The data set covers 13 crystals of space group R3. For each of them it gives the density of states near the Fermi level, formation energy and mean nearest-neighbour distance, calculated with PBEsol using VASP 6.6.1.

| crystal | DOS within 0.2 eV of the Fermi level (states/eV per atom) | formation energy (eV/atom) | mean nearest-neighbour distance (Å) |
|---|---|---|---|
| Co3NiSi4 | 0.4 | −0.6933 | 2.3057 |
| ScTiAlBiO6 | 0.3 | −2.6362 | 1.9836 |
| Al4CuPt3 | 0.2 | −0.8655 | 2.5539 |
| NiIr3Si4 | 0.3 | −0.6236 | 2.4192 |
| GaHgSn2O6 | 0.1 | −1.3755 | 2.0746 |
| ZnCdW2O6 | 0.4 | −1.5432 | 2.0245 |
| ScTiGa2O6 | 0.5 | −2.5497 | 1.9543 |
| NiCu2WO6 | 0.4 | −1.1733 | 1.9336 |
| Ni3PtGe4 | 0.4 | −0.2298 | 2.4722 |
| Sc2RuBiO6 | 0.5 | −2.2355 | 2.0634 |
| V2RuBiO6 | 0.9 | −1.6103 | 1.9836 |
| Nb3AlPtMo3 | 1.2 | −0.2644 | 2.5747 |
| Nb3AlCuMo3 | 1.0 | −0.0466 | 2.5550 |

At the top end of the formation energy range stands Nb3AlCuMo3 with −0.0466 eV/atom. The bottom end is ScTiAlBiO6 with −2.6362 eV/atom. Sorting by formation energy brings out a trend: the mean nearest-neighbour distance is mostly larger where the formation energy is higher, even if not in every case. One exception is NiCu2WO6: its formation energy is higher than that of Sc2RuBiO6 (−1.1733 eV/atom against −2.2355 eV/atom), yet its mean nearest-neighbour distance is smaller, at 1.9336 Å against 2.0634 Å. A mean formation energy of −2.4738 eV/atom is found for the 3 crystals that contain scandium, and one of −0.8426 eV/atom for all others.